We calculate the surface energy and minimum direct gap of 9 films with (10-10) faces that contain nitrogen with r2SCAN in VASP, and the table below gives the results.

| crystal | crystal structure | film | surface energy (J/m²) | minimum direct gap (eV) |
|---|---|---|---|---|
| InN(10-10) | wurtzite | 9.3 Å | 1.423 | 0.473 |
| Al2Ga3SbAs3N3(10-10) | P31m | 5.1 Å | 0.342 | 0.712 |
| GaIn5N6(10-10) | P31m | 15.6 Å | 1.560 | 0.566 |
| Al2GaB3N6(10-10) | P31m | 8.6 Å | 1.013 | 3.118 |
| Al5GaN6(10-10) | P31m | 4.7 Å | 2.607 | 2.416 |
| AlGa5N6(10-10) | P31m | 9.5 Å | 1.977 | 2.420 |
| AcN(10-10) | wurtzite | 7.3 Å | 0.767 | 0.764 |
| AlN(10-10) | wurtzite | 8.1 Å | 2.420 | 3.150 |
| H4NF(10-10) | P6_3mc | 3.8 Å | 0.184 | 6.598 |

InN(10-10) gives the smallest minimum direct gap we find in this table, 0.473 eV, while H4NF(10-10) gives the largest minimum direct gap, 6.598 eV. We find no clear link between surface energy and minimum direct gap here.